Elastic constant C13 and density computed for crystals that contain ruthenium

UPET 0.3.1 was used to calculate the elastic constant C13 and density of 9 crystals that contain ruthenium with PET-OMat-S, and the results were entered in the table.

<table>
<tr><th>crystal</th><th>C13 (GPa)</th><th>density (g/cm³)</th></tr>
<tr><td>PtRu4 (P-3m1)</td><td>167</td><td>14.07</td></tr>
<tr><td>TaRu9W2 (P-3m1)</td><td>148</td><td>13.91</td></tr>
<tr><td>CoPdRu2 (P4/mmm)</td><td>178</td><td>11.42</td></tr>
<tr><td>GaCoCuRu (P4mm)</td><td>158</td><td>9.66</td></tr>
<tr><td>Nb2CuRu (P4mm)</td><td>158</td><td>9.25</td></tr>
<tr><td>YZrCu2Ru2 (P3m1)</td><td>95</td><td>8.43</td></tr>
<tr><td>CoRuO3 (R3c)</td><td>148</td><td>6.55</td></tr>
<tr><td>FeRuO3 (R3m)</td><td>50</td><td>5.23</td></tr>
<tr><td>MgRuAs2 (R3m)</td><td>59</td><td>4.83</td></tr>
</table>

Crystals with a higher elastic constant C13 tended to have a higher density as well. Compared with TaRu9W2, GaCoCuRu had a higher elastic constant C13, 158 GPa against 148 GPa, but a lower density, 9.66 g/cm³ against 13.91 g/cm³, contrary to the tendency. The elastic constant C13 ranged from 50 GPa for FeRuO3 to 178 GPa for CoPdRu2.